The table below lists the density and mean nearest-neighbour distance of 8 crystals that contain nitrogen, calculated with PBE in VASP 6.6.1. Mean atomic masses were taken from the formulas, not from the calculations.

```
crystal      structure  density (g/cm³)  mean nearest-neighbour distance (Å)  mean atomic mass (u)
Y4AlN5            R-3m             5.57                                2.365                    45
ZrHf5C2N4         Cmmm            12.22                                2.275                    89
Hf2WCN2           P3m1            13.94                                2.236                    97
AlGa3As3N           Cm             4.96                                2.177                    59
Sc3AlGa2N6        P3m1             4.10                                1.996                    32
Al3BN4           P-43m             3.27                                1.746                    18
ZrSi2GeN4O2         P1             3.57                                1.728                    31
SiC2N4              Cc             3.39                                1.451                    15
```

Hf2WCN2 has the highest density, 13.94 g/cm³, and Al3BN4 the lowest, 3.27 g/cm³. Crystals with a higher density mostly have a higher mean atomic mass as well. An exception is Y4AlN5: its density is higher than that of AlGa3As3N (5.57 g/cm³ against 4.96 g/cm³), yet its mean atomic mass is lower (45 u against 59 u). AlGa3As3N has heavier atoms, yet it is less dense than Y4AlN5. The reason is that its atoms take up more room, 19.9 Å³ against 13.5 Å³ per atom, and density is mean atomic mass over volume per atom. The 3 crystals that contain carbon have a mean density of 9.85 g/cm³, the others one of 4.29 g/cm³.